## A computational survey of outward shift of the neighbours, maximum shift of a host atom and defect formation energy in zinc vacancies in crystals that contain zinc

Using Quantum ESPRESSO at the PBEsol level, I obtained the outward shift of the neighbours, maximum shift of a host atom and defect formation energy for 8 zinc vacancies in crystals that contain zinc, as tabulated below.

```json
[
  {"crystal": "ZrZn2", "crystal structure": "cubic Laves", "defect": "Zn vacancy, cell of 23 atoms", "mean outward shift of neighbours (Å)": -0.062, "max. shift of a host atom (Å)": 0.1, "defect formation energy (eV)": 1.89},
  {"crystal": "NbZn3", "crystal structure": "Cu3Au type", "defect": "Zn vacancy, cell of 31 atoms", "mean outward shift of neighbours (Å)": -0.025, "max. shift of a host atom (Å)": 0.0, "defect formation energy (eV)": 2.47},
  {"crystal": "NaZnAs", "crystal structure": "P4/nmm", "defect": "Zn vacancy, +2.25% biaxial strain in the (001) plane, cell of 23 atoms", "mean outward shift of neighbours (Å)": 0.002, "max. shift of a host atom (Å)": 0.1, "defect formation energy (eV)": 1.28},
  {"crystal": "ZnSiO3", "crystal structure": "R32", "defect": "Zn vacancy, cell of 39 atoms", "mean outward shift of neighbours (Å)": 0.042, "max. shift of a host atom (Å)": 0.3, "defect formation energy (eV)": 4.52},
  {"crystal": "Mg3ZnO4", "crystal structure": "R-3m", "defect": "Zn vacancy, cell of 31 atoms", "mean outward shift of neighbours (Å)": 0.079, "max. shift of a host atom (Å)": 0.1, "defect formation energy (eV)": 5.46},
  {"crystal": "MgZnO2", "crystal structure": "R-3m", "defect": "Zn vacancy, +2.4% biaxial strain in the (0001) plane, cell of 27 atoms", "mean outward shift of neighbours (Å)": 0.159, "max. shift of a host atom (Å)": 0.2, "defect formation energy (eV)": 4.86},
  {"crystal": "ZnSnN2", "crystal structure": "R3m", "defect": "Zn vacancy, cell of 27 atoms", "mean outward shift of neighbours (Å)": 0.177, "max. shift of a host atom (Å)": 0.2, "defect formation energy (eV)": 4.51},
  {"crystal": "Zn5CdO6", "crystal structure": "R3", "defect": "Zn vacancy (site 1 of 3), cell of 23 atoms", "mean outward shift of neighbours (Å)": 0.242, "max. shift of a host atom (Å)": 0.5, "defect formation energy (eV)": 5.49}
]
```

The outward shift of the neighbours ranges from -0.062 Å for the Zn vacancy in ZrZn2 to 0.242 Å for the Zn vacancy in Zn5CdO6. A higher defect formation energy mostly goes along with a larger outward shift of the neighbours in this set.

An exception is found for the Zn vacancy in Mg3ZnO4 and the Zn vacancy in ZnSnN2: the defect formation energy of the Zn vacancy in Mg3ZnO4 is higher (5.46 eV against 4.51 eV), yet its outward shift of the neighbours is smaller (0.079 Å against 0.177 Å). A nearly identical defect formation energy (5.46 eV for the Zn vacancy in Mg3ZnO4, 5.49 eV for the Zn vacancy in Zn5CdO6) does not imply a similar outward shift of the neighbours: the values are 0.079 Å and 0.242 Å. The 4 crystals that contain oxygen have a mean outward shift of the neighbours of 0.131 Å, against 0.023 Å for the rest.